# Table of maximum zone-centre phonon frequency without LO shift and transverse speed of sound for crystals that contain sulfur

Here is what I got for 10 crystals that contain sulfur. The table lists their maximum zone-centre phonon frequency without LO shift and transverse speed of sound, all calculated with MACE-MPA-0 in MACE 0.3.16.

| crystal | max. phonon at Γ, no LO shift (cm⁻¹) | transverse speed of sound (km/s) |
|---|---|---|
| AlAg2BS4 (I-4) | 540.4 | 2.3 |
| Cd2Hg2SeS3 (P3m1) | 264.0 | 1.5 |
| TiNiS2 (Imm2) | 302.8 | 2.8 |
| KAg2PS4 (I-42m) | 457.7 | 1.8 |
| MnCrS2 (Imm2) | 246.0 | 2.5 |
| AlGaAg2S4 (I-4) | 406.6 | 2.1 |
| TaAu3Te2S2 (Cmm2) | 325.5 | 1.1 |
| Hg3Te2S (I-4m2) | 196.9 | 1.4 |
| MnAg2SnS4 (I-42m) | 297.7 | 1.7 |
| AlAgSeS (R3m) | 495.6 | 1.6 |

Of all the entries, AlAg2BS4 comes out with the highest maximum zone-centre phonon frequency without LO shift (540.4 cm⁻¹), while the lowest maximum zone-centre phonon frequency without LO shift belongs to Hg3Te2S (196.9 cm⁻¹). For these entries the maximum zone-centre phonon frequency without LO shift and the transverse speed of sound look unrelated, at least without a clear trend one way or the other.

I get a mean maximum zone-centre phonon frequency without LO shift of 480.9 cm⁻¹ for the 3 crystals that contain aluminium and 298.7 cm⁻¹ for all others. TiNiS2 and MnAg2SnS4 are a good example that a similar maximum zone-centre phonon frequency without LO shift doesn't mean a similar transverse speed of sound. The maximum zone-centre phonon frequency without LO shift values are 302.8 cm⁻¹ and 297.7 cm⁻¹, the transverse speed of sound values 2.8 km/s and 1.7 km/s.